Using PBE+D3(BJ) calculations run in SIESTA 5.4.2, the density and mean nearest-neighbour distance were determined for 10 crystals of space group Imm2. The results are shown below. The column for the mean atomic mass requires no calculation, as its values are determined by the chemical formula alone.

\begin{tabular}{lrrr}
\hline
crystal & mean atomic mass (u) & density (g/cm³) & mean nearest-neighbour distance (Å) \\
\hline
AlB3N4 & 14 & 2.41 & 1.51 \\
Mg2GeH2O5 & 20 & 2.69 & 1.54 \\
Al3AsP2 & 36 & 2.83 & 2.38 \\
Mg6SiGeSn & 41 & 3.00 & 2.76 \\
Al3SbP2 & 44 & 3.18 & 2.41 \\
Mg7Se6S & 48 & 3.10 & 2.54 \\
Na2Bi2SO3 & 68 & 5.62 & 2.39 \\
Zn7Se6S & 69 & 5.04 & 2.43 \\
MgZnCd2Se4 & 79 & 4.85 & 2.56 \\
Ga3Sb2As & 88 & 5.37 & 2.54 \\
\hline
\end{tabular}

In these crystals, a higher mean atomic mass generally goes along with a larger mean nearest-neighbour distance. A counterexample is provided by Zn7Se6S, whose mean atomic mass of 69 u is higher than the 41 u of Mg6SiGeSn, while its mean nearest-neighbour distance of 2.43 Å is smaller than that of Mg6SiGeSn, which is 2.76 Å. Of the crystals listed, Mg6SiGeSn has the largest mean nearest-neighbour distance (2.76 Å), while the smallest mean nearest-neighbour distance belongs to AlB3N4 (1.51 Å). These calculations do not settle whether every crystal listed can be made, and some of them have so far existed only on paper.